Below are maximum atomic spin moment, maximum gap near the Fermi level and distance to the site's neighbours of 8 point defects in crystals that contain titanium, all computed with r2SCAN in VASP 6.6.1.

| crystal | crystal structure | defect | max. spin moment of an atom (μB) | max. gap near the Fermi level (eV) | mean distance to neighbours (Å) |
|---|---|---|---|---|---|
| MgTiO3 | R-3 | 16.7% P | 0.38 | 0.903 | 2.56 |
| TiSnS4 | I-4 | In-doped, cell of 30 atoms | 0.11 | 1.390 | 2.47 |
| Zr2HfTiO8 | Cmmm | P-doped, cell of 24 atoms | 0.34 | 0.867 | 2.47 |
| Ti2N2O | Cc | 8.33% C | 0.32 | 0.795 | 2.11 |
| Li2Ti6O13 | C2/m | 7.69% N | 0.54 | 1.749 | 2.08 |
| ZrTiPb2O6 | I4mm | N-doped, cell of 30 atoms | 0.58 | 1.353 | 2.07 |
| TiO2 | P6_422 | 16.7% F | 0.44 | 3.654 | 1.96 |
| TiSiO4 | F-43m | 25% Al | 0.10 | 4.498 | 1.74 |

A larger distance to the site's neighbours tends to go with a smaller maximum gap near the Fermi level. Against this tendency, the distance to the site's neighbours of MgTiO3 with 16.7% P exceeds that of Ti2N2O with 8.33% C (2.56 Å against 2.11 Å), while its maximum gap near the Fermi level is larger: 0.903 eV against 0.795 eV. Distance to the site's neighbours ranges from 1.74 Å for TiSiO4 with 25% Al to 2.56 Å for MgTiO3 with 16.7% P.